### Calculated effective electron mass and minimum direct gap for sheets that contain tellurium

Calculated with r2SCAN+rVV10 in the unnamed plane-wave code, the effective electron mass and minimum direct gap of 11 sheets that contain tellurium are listed here.

```
crystal             form  electron mass (mₑ)  minimum direct gap (eV)
MoTe4Br     single layer               0.466                    1.330
SnBiSbTe4   single layer               0.131                    0.904
GeBi2Te4        2 layers               0.115                    0.944
PbBi2Te4        2 layers               0.107                    0.926
WTe2            2 layers               0.302                    1.131
Bi2Te3          2 layers               0.099                    0.878
WMoTe4      single layer               0.404                    1.172
MoTe2       single layer               0.519                    1.173
ScInTe3         2 layers               0.319                    0.950
BiSbTe3         3 layers               0.114                    0.606
Bi3SbTe5Se  single layer               0.117                    1.343
```

- Effective electron mass and minimum direct gap tend to rise together in this table.
- An exception is WMoTe4. Its effective electron mass, 0.404 mₑ, is larger than that of Bi3SbTe5Se, 0.117 mₑ, but its minimum direct gap, 1.172 eV, is smaller than the 1.343 eV of Bi3SbTe5Se.
- Bi3SbTe5Se has the largest minimum direct gap in the table, 1.343 eV. The smallest belongs to BiSbTe3, with 0.606 eV.
- GeBi2Te4 and BiSbTe3 have nearly the same effective electron mass, 0.115 mₑ and 0.114 mₑ, but clearly different minimum direct gaps, 0.944 eV and 0.606 eV.
- The 3 crystals that contain molybdenum have a mean minimum direct gap of 1.225 eV, the others one of 0.960 eV.